# Crystals of space group P-62m that contain platinum: lattice parameter c and formation energy

The table below lists lattice parameter c and formation energy for 7 crystals of space group P-62m that contain platinum, calculated with LDA in VASP 6.6.1. Mean atomic mass comes from the formula alone, not from the calculations.

| crystal | c (Å) | formation energy (eV/atom) | mean atomic mass (u) |
|---|---|---|---|
| YGaPt | 3.696 | -1.1263 | 117.90 |
| YMgPt | 4.016 | -0.9611 | 102.76 |
| YAlPt | 4.032 | -1.1607 | 103.66 |
| Pt5Mo | 4.525 | -0.1915 | 178.56 |
| GaPt2 | 2.830 | -0.4791 | 153.29 |
| YInPt | 3.773 | -1.0621 | 132.94 |
| Pt2Ge | 3.442 | -0.3683 | 154.26 |

- Sorted by mean atomic mass, the lattice parameter c values are scattered without a clear pattern.
- For YAlPt 4.032 Å, YGaPt 3.696 Å, YInPt 3.773 Å, where one element moves down its group, lattice parameter c changes direction along the way.
- The lattice parameter c of Pt5Mo is the largest in the set (4.525 Å), and that of GaPt2 is the smallest (2.830 Å).